The table below lists the density, band gap, formation energy and volume per atom of 7 crystals of space group I4_1/amd that contain scandium, all calculated with PBE in VASP.

| crystal | density (g/cm³) | band gap (eV) | formation energy (eV/atom) | volume per atom (Å³) |
|---|---|---|---|---|
| Mg2Sc | 2.3 | 0.000 | 0.001 | 23.0 |
| ScCu2 | 6.2 | 0.000 | -0.135 | 15.5 |
| ScCd2 | 6.8 | 0.000 | -0.181 | 22.1 |
| ScZn2 | 5.6 | 0.000 | -0.239 | 17.3 |
| ScSn2 | 6.5 | 0.000 | -0.472 | 23.9 |
| ScAlAs2 | 4.6 | 0.000 | -0.693 | 19.9 |
| ScAgSe2 | 5.7 | 0.257 | -1.024 | 22.7 |

The volume per atom is largest for ScSn2 (23.9 Å³) and smallest for ScCu2 (15.5 Å³). The band gap and the volume per atom vary largely independently of each other across the table.